Maximum shift of a host atom and defect formation energy across arsenic interstitials

We now look at 6 arsenic interstitials. Their maximum shift of a host atom and defect formation energy, as given below, come from MACE-MPA-0+D3(BJ) calculations carried out in MACE.

| crystal | crystal structure | defect | max. shift of a host atom (Å) | defect formation energy (eV) |
|---|---|---|---|---|
| In2AsP | R3m | As interstitial, cell of 29 atoms | 1.244 | 2.112 |
| GaIn2As3 | I-4m2 | As interstitial, cell of 31 atoms | 1.146 | 2.283 |
| In4As3P | P-43m | As interstitial, cell of 33 atoms | 1.203 | 2.071 |
| Ag3AsS3 | R3c | As interstitial, cell of 29 atoms | 1.541 | 0.838 |
| GaAlAs2 | P-4m2 | As interstitial, cell of 33 atoms | 1.019 | 2.891 |
| GaInAs2 | P-4m2 | As interstitial, cell of 25 atoms | 1.296 | 2.207 |

Crystals with a larger maximum shift of a host atom mostly have a lower defect formation energy, although this is a tendency rather than a strict rule. An exception appears with the As interstitial in GaInAs2 and the As interstitial in In4As3P. The defect formation energy of the As interstitial in GaInAs2 is higher (2.207 eV, against 2.071 eV for the As interstitial in In4As3P), even though the As interstitial in GaInAs2 has the larger maximum shift of a host atom (1.296 Å, against 1.203 Å). The As interstitial in Ag3AsS3 has the largest maximum shift of a host atom of the table, 1.541 Å. At the other end is the As interstitial in GaAlAs2, with 1.019 Å.

Here the defects carry no charge, and any atom added or removed is exchanged with its pure element.